### Data brief: density and mean nearest-neighbour distance of elemental crystals

This brief records the density and mean nearest-neighbour distance calculated for 13 elemental crystals. All values came from MS-PBEl calculations run in VASP.

```
crystal	density (g/cm³)	mean nearest-neighbour distance (Å)
Ge (P4_2/mnm)	4.589	2.46
Ge (diamond)	5.228	2.47
Ge (P6_3/mmc)	5.205	2.47
V (bcc)	6.323	2.59
Ru (bcc)	12.078	2.62
Ru (hcp)	12.485	2.64
Ru (fcc)	12.425	2.67
Pt (hcp)	21.569	2.71
Mo (bcc)	10.205	2.73
Pt (R-3m)	21.643	2.73
W (bcc)	19.357	2.74
Pt (fcc)	21.739	2.76
Ag (fcc)	10.429	2.90
```

- The mean nearest-neighbour distance mostly rose with the density across the table.
- Against this, Pt (hcp) had a higher density than Ag (21.569 g/cm³ and 10.429 g/cm³), while its mean nearest-neighbour distance was smaller (2.71 Å and 2.90 Å).
- The comparison of Ru (hcp) with Mo also went against the tendency: with the higher density of the two (12.485 g/cm³ against 10.205 g/cm³), Ru (hcp) still had the smaller mean nearest-neighbour distance (2.64 Å against 2.73 Å).